Listed below are the calculated defect formation energy, maximum shift of a host atom and outward shift of the neighbours of 14 arsenic vacancies. The calculations were done with PET-OMat-S+D3(BJ) in UPET.

| crystal | crystal structure | defect | defect formation energy (eV) | max. shift of a host atom (Å) | mean outward shift of neighbours (Å) |
|---|---|---|---|---|---|
| AlIn4As4P | R3m | As vacancy (site 2 of 4), cell of 29 atoms | 2.22 | 0.399 | -0.32 |
| Al3Ga2InAs6 | Pm | As vacancy (site 5 of 6), cell of 23 atoms | 2.24 | 0.534 | -0.20 |
| AlGa4As5 | R3m | As vacancy (site 4 of 5), cell of 39 atoms | 3.51 | 0.620 | -0.24 |
| Al2In4SbAs5 | Cm | As vacancy (site 4 of 5), cell of 35 atoms | 2.39 | 0.442 | -0.23 |
| Sr3AsBr3 | Pm-3m | As vacancy, cell of 27 atoms | 4.13 | 0.020 | 0.02 |
| Ga2In3As2P3 | R3m | As vacancy (next to 1 Ga and 3 In), cell of 29 atoms | 1.63 | 0.435 | -0.30 |
| Al2AsP | P-4m2 | As vacancy, cell of 31 atoms | 3.63 | 0.489 | -0.34 |
| Li4ZnCd3As4 | P-43m | As vacancy, cell of 23 atoms | 2.24 | 0.447 | -0.02 |
| AlGa5As6 | R3 | As vacancy (site 4 of 4), cell of 23 atoms | 3.07 | 0.315 | -0.31 |
| BaZnAsF | P4/nmm | As vacancy, cell of 31 atoms | 2.37 | 0.192 | -0.19 |
| GaInAs2 | P3m1 | As vacancy (next to 4 In), cell of 31 atoms | 1.89 | 0.411 | -0.21 |
| Al4AsP3 | Cm | As vacancy, cell of 31 atoms | 3.58 | 0.356 | -0.20 |
| SrMg2As2 | P-3m1 | As vacancy, −3% biaxial strain in the (0001) plane, cell of 29 atoms | 3.23 | 0.173 | -0.11 |
| Ga2InAsP2 | Cm | As vacancy, cell of 35 atoms | 2.91 | 0.652 | -0.16 |

The maximum shift of a host atom is largest for the As vacancy in Ga2InAsP2 (0.652 Å) and smallest for the As vacancy in Sr3AsBr3 (0.020 Å). In this table, the outward shift of the neighbours and the maximum shift of a host atom show no clear relation to each other. For the 6 crystals that contain gallium, the mean maximum shift of a host atom comes to 0.494 Å. The other crystals give a mean of 0.315 Å.